### Reading a table of crystals that contain vanadium: volume per atom, net spin moment per atom and formation energy

The volume per atom, net spin moment per atom and formation energy of 11 crystals that contain vanadium appear in the table that follows. They come from calculations with PBE, carried out in VASP. The mean atomic mass is not a result of the calculations. It follows directly from the chemical formula.

| crystal | structure | mean atomic mass (u) | volume per atom (Å³) | net moment per atom (μB) | formation energy (eV/atom) |
|---|---|---|---|---|---|
| La3V2B3C3 | P6_3/m | 53 | 15.98 | 0.00 | −0.31 |
| V3Ni3As2 | C2 | 60 | 13.10 | 0.00 | −0.28 |
| V3Ni20B6 | Fm-3m | 48 | 9.83 | 0.00 | −0.31 |
| NbVZn4 | P6_3/mmc | 68 | 14.67 | 0.00 | −0.04 |
| YVGe3 | Cmmm | 72 | 19.85 | 0.00 | −0.26 |
| ZrHfNb2VN5 | Imm2 | 58 | 10.93 | 0.10 | −1.29 |
| V2CrCo6Ni3 | R-3m | 57 | 10.93 | 0.15 | −0.14 |
| VIr3B4 | P6_3/m | 84 | 10.50 | 0.21 | −0.28 |
| V4SeS7 | R3m | 42 | 18.06 | 0.27 | −0.78 |
| VGaNi4 | P6_3mc | 59 | 12.01 | 0.28 | −0.10 |
| V4GaS8 | F-43m | 41 | 17.70 | 0.38 | −0.92 |

Knowing the volume per atom of a crystal in this table tells us little about its mean atomic mass. If we group together the 4 crystals that contain nickel, their volumes per atom average 11.47 Å³. The other crystals average 15.38 Å³. With PBE, the volumes are generally a little larger than measured, so the densities are a little too low.